### Calculated maximum atomic spin moment and density of states near the Fermi level of films that contain phosphorus

We ran WC calculations in FLEUR MaX-R8.1 for 6 films that contain phosphorus. The table shows the resulting maximum atomic spin moment and density of states near the Fermi level. Before the calculations, the structures were relaxed with PBEsol.

| crystal | crystal structure | film | max. spin moment of an atom (μB) | DOS within 0.2 eV of the Fermi level (states/eV per atom) |
|---|---|---|---|---|
| GdY2P3(001) | – | 8 Å, Y at the surface | 6.95 | 0.09 |
| V3P2Se(10-10) | – | 8 Å, Se at the surface | 0.00 | 1.02 |
| GdP(001) | rock salt | 11.3 Å | 6.97 | 0.09 |
| GdZr2P3(001) | – | 8 Å, Zr at the surface | 6.93 | 0.43 |
| V3P2S(10-10) | – | 8 Å, S at the surface | 0.28 | 0.98 |
| V3AsP2(10-10) | – | 8 Å, As at the surface | 0.43 | 0.93 |

Where the density of states near the Fermi level is higher, the maximum atomic spin moment is usually smaller.